### Crystals of two elements: net spin moments per atom

The values in the following table, the net spin moments per atom of 10 crystals of two elements, were obtained from PBE calculations in VASP. The geometries were taken from an earlier relaxation with PBEsol, a method different from the one used here. The column with the mean atomic mass comes from the formula of each crystal, not from the calculations.

| crystal | mean atomic mass (u) | net moment per atom (μB) |
|---|---|---|
| Fe15Co (Pm-3m) | 56.04 | 2.18 |
| FeCo (Imma) | 57.39 | 2.16 |
| Mn3As2 (C2/m) | 62.93 | 1.16 |
| Co2Ge (Pnma) | 63.50 | 0.30 |
| Co11Pd3 (P3m1) | 69.11 | 1.38 |
| FeHg13 (C2/m) | 190.25 | 0.18 |
| Fe3C (R-3c) | 44.89 | 1.31 |
| MnTe (NiAs type) | 91.27 | 0.00 |
| CoCu (P4/mmm) | 61.24 | 0.83 |
| MnMo (P4/mmm) | 75.44 | 0.00 |

Crystals with a higher mean atomic mass tend to have a smaller net spin moment per atom. Co11Pd3 and CoCu provide a counterexample. The mean atomic mass of Co11Pd3 is higher (69.11 u against 61.24 u), but the net spin moment per atom of Co11Pd3 is larger (1.38 μB against 0.83 μB).